The table below lists the calculated formation energy, volume per atom and density of 15 crystals that contain calcium. All values were obtained with PET-OMat-S+D3(BJ) in UPET.

<table>
<tr><th>crystal</th><th>formation energy (eV/atom)</th><th>volume per atom (Å³)</th><th>density (g/cm³)</th></tr>
<tr><td>CaCdBr4 (C2/m)</td><td>-1.7220</td><td>30.60</td><td>4.3</td></tr>
<tr><td>CaBe2As2 (P-3m1)</td><td>-0.6146</td><td>17.08</td><td>4.0</td></tr>
<tr><td>CaLiSb (P4/nmm)</td><td>-0.9753</td><td>23.70</td><td>3.9</td></tr>
<tr><td>CsRbCa2I6 (P4/mmm)</td><td>-1.8604</td><td>45.36</td><td>3.9</td></tr>
<tr><td>Ca4Cd4AsP3Cl4 (P-6m2)</td><td>-1.1154</td><td>27.00</td><td>3.5</td></tr>
<tr><td>Ca2PI (R-3m)</td><td>-1.5840</td><td>28.44</td><td>3.5</td></tr>
<tr><td>CaBr2 (Pnnm)</td><td>-2.3298</td><td>32.04</td><td>3.5</td></tr>
<tr><td>CaMgBr2Cl2 (Cm)</td><td>-2.2212</td><td>27.06</td><td>3.0</td></tr>
<tr><td>SrCaH4 (Pmn2_1)</td><td>-0.6367</td><td>12.84</td><td>2.8</td></tr>
<tr><td>Na2CaSe2 (Ibam)</td><td>-1.3099</td><td>28.78</td><td>2.8</td></tr>
<tr><td>SrCa2MgSi2 (Pmc2_1)</td><td>-0.4107</td><td>25.52</td><td>2.7</td></tr>
<tr><td>CaB6 (Pm-3m)</td><td>-0.4097</td><td>9.93</td><td>2.5</td></tr>
<tr><td>SrCaH4 (P4/nmm)</td><td>-0.6017</td><td>14.55</td><td>2.5</td></tr>
<tr><td>SrCaH4 (P4/mmm)</td><td>-0.6023</td><td>14.56</td><td>2.5</td></tr>
<tr><td>K5SrCaP3 (I-4m2)</td><td>-0.5420</td><td>31.40</td><td>2.2</td></tr>
</table>

The spread in formation energy is bounded by CaBr2, at -2.3298 eV/atom, and CaB6, at -0.4097 eV/atom. As a rule, though not without exceptions, the volume per atom falls as the formation energy rises.

The tendency does not hold everywhere. For SrCa2MgSi2, the formation energy is -0.4107 eV/atom, above the -0.6367 eV/atom of SrCaH4 (Pmn2_1), but the volume per atom of SrCa2MgSi2, 25.52 Å³, is larger than that of SrCaH4 (Pmn2_1), 12.84 Å³. SrCa2MgSi2 and CaB6 have nearly the same formation energy, -0.4107 eV/atom and -0.4097 eV/atom, but clearly different volumes per atom: 25.52 Å³ and 9.93 Å³. A mean formation energy of -2.0910 eV/atom is found for the 3 entries that contain bromine, compared with -0.8886 eV/atom for the rest.